The table lists the electron affinity and band gap of 11 films that contain oxygen, calculated with PBEsol in VASP.

```
crystal	crystal structure	film	electron affinity (eV)	band gap (eV)
LaScO3(100)	Pnma	8.7 Å	2.1	3.590
CdSe2O5(001)	C2/c	13.1 Å	3.5	3.127
Sr2InPO6(110)	Fm-3m	10.9 Å	5.0	0.241
ZnO(110)	zinc blende	8.0 Å	4.8	1.205
MgZn2SnO4(010)	–	11 Å, Sn at the surface	3.4	2.036
Li3Al2GaO6(100)	C2/m	13.0 Å	2.6	2.455
AgAsO2(001)	C2	12.6 Å	2.9	2.232
YAlO3(100)	Pnma	8.0 Å	2.8	3.504
CaLi2GeO4(100)	I-42m	5.1 Å	3.5	3.470
Si2N2O(010)	–	8 Å, N at the surface	3.6	3.007
In2O3(001)	C2/c	10.6 Å	5.0	1.358
```

In most pairs of crystals, the one whose electron affinity is larger has the smaller band gap. One departure from the trend concerns CaLi2GeO4(100) and Li3Al2GaO6(100). The electron affinity is 3.5 eV for CaLi2GeO4(100) and 2.6 eV for Li3Al2GaO6(100), while the band gap is 3.470 eV and 2.455 eV respectively, so the band gap of CaLi2GeO4(100) is larger.